**A table of distance to the site's neighbours and change in volume per atom for point defects in crystals that contain silicon**

The table lists the distance to the site's neighbours and change in volume per atom of 17 point defects in crystals that contain silicon, calculated with MACE-MPA-0 in MACE 0.3.16.

```
crystal     crystal structure                                               defect  mean distance to neighbours (Å)  change in volume (%)
Si2GeN4                 I-42d                            B-doped, cell of 28 atoms                           1.6142                  -4.5
TiSiO4                     C2                            N-doped, cell of 36 atoms                           1.6570                   2.4
SiGeO4                   Pmmm                           Ga-doped, cell of 36 atoms                           1.9330                   0.2
Si3Ge3N8                 R-3m                            O-doped, cell of 28 atoms                           2.0202                   1.1
Si4SnC5                    Cm                           Ga-doped, cell of 50 atoms                           2.0611                  -1.1
SiGe                   Cmc2_1  12.5% Ga, +2.4% biaxial strain in the (10-10) plane                           2.4610                   0.4
NiSi                    P2_13                                             12.5% Ge                           2.4658                   2.0
Si5Sn3                   Amm2                           Ga-doped, cell of 32 atoms                           2.5333                  -1.8
Si3Ge4Sn                 Pmm2                                             6.25% As                           2.5736                   0.0
Si                       C2/m                           Sn-doped, cell of 32 atoms                           2.5807                   2.1
WMoSi4                     P2                            V-doped, cell of 36 atoms                           2.5875                  -0.5
Co3IrSi4                   R3                                             6.25% Ge                           2.6345                   0.8
W2Si3Ge                    Cm                                             16.7% Ga                           2.6641                   0.0
ZnCu2SiSe4             Pmn2_1                                             12.5% Cd                           2.6750                   0.7
TiSi                     Pnma                                             12.5% Bi                           2.7650                   6.0
ZrCuSiAs               P4/nmm                                               25% Hf                           2.7680                  -0.3
ThSi                     Pnma                           Sc-doped, cell of 32 atoms                           3.0146                  -1.2
```

TiSi with 12.5% Bi has the largest change in volume per atom in the table, 6.0 %, and B-doped Si2GeN4 has the smallest, -4.5 %. In this table, the distance to the site's neighbours and the change in volume per atom show no clear relation.